Here we collect 18 lithium vacancies and list their defect formation energy, outward shift of the neighbours and maximum shift of a host atom. All values were calculated with PBE, using GPAW.

```
crystal	crystal structure	defect	defect formation energy (eV)	mean outward shift of neighbours (Å)	max. shift of a host atom (Å)
NaLiBrCl	R3m	Li vacancy, cell of 27 atoms	4.1	0.14	0.2
LiH	rock salt	Li vacancy, cell of 53 atoms	3.1	0.13	0.1
LiGaSeS	P3m1	Li vacancy, cell of 35 atoms	2.4	-0.01	0.2
Li4ZnCd3As4	P-43m	Li vacancy (4-fold site), cell of 23 atoms	1.6	0.01	0.1
Li2BrCl	R-3m	Li vacancy, cell of 27 atoms	3.9	0.09	0.2
LiBe2	cubic Laves	Li vacancy, cell of 47 atoms	2.2	0.00	0.0
LiYS2	R-3m	Li vacancy, cell of 27 atoms	3.4	0.07	0.1
Li3In	I4/mmm	Li vacancy (site 2 of 2), cell of 31 atoms	0.9	-0.05	0.1
LiPt	WC type	Li vacancy, cell of 35 atoms	-0.2	-0.04	0.1
LiZn3	P6_3/mmc	Li vacancy, cell of 23 atoms	0.4	-0.05	0.1
Li4BrCl3	R-3m	Li vacancy (next to 6 Cl), cell of 31 atoms	4.0	0.07	0.3
Li2ReCl6	–	Li vacancy, sheet, cell of 35 atoms	3.3	0.05	0.1
Li3Bi	Fm-3m	Li vacancy (next to 4 Bi and 4 Li), cell of 31 atoms	0.9	-0.39	0.8
Li5PCl2	P2/m	Li vacancy (site 1 of 5), cell of 31 atoms	1.9	-0.10	0.3
Li3Sb	Fm-3m	Li vacancy (next to 4 Li and 4 Sb), cell of 31 atoms	1.0	-0.39	0.8
Li3As	P6/mmm	Li vacancy (2-fold site), cell of 31 atoms	1.2	-0.04	0.0
Li2InPd	F-43m	Li vacancy (next to 4 In and 4 Li), cell of 31 atoms	0.7	-0.14	0.2
LiAl2Ir	Heusler	Li vacancy, cell of 31 atoms	0.6	-0.10	0.1
```

In most cases, going to a crystal with a higher defect formation energy also brings a larger outward shift of the neighbours. A counterexample is the Li vacancy in Li3Sb, which has a higher defect formation energy than the Li vacancy in LiPt (1.0 eV against -0.2 eV) and still an outward shift of the neighbours that is smaller (-0.39 Å against -0.04 Å).

If we sort the table by defect formation energy, the Li vacancy in NaLiBrCl comes out on top with 4.1 eV and the Li vacancy in LiPt at the bottom with -0.2 eV. Averaged over the 3 crystals that contain bromine, the defect formation energy is 4.0 eV, compared with 1.6 eV for the remaining ones.

For the defects, two conventions apply: they are neutral, and their energies are for exchange of atoms with the pure elements.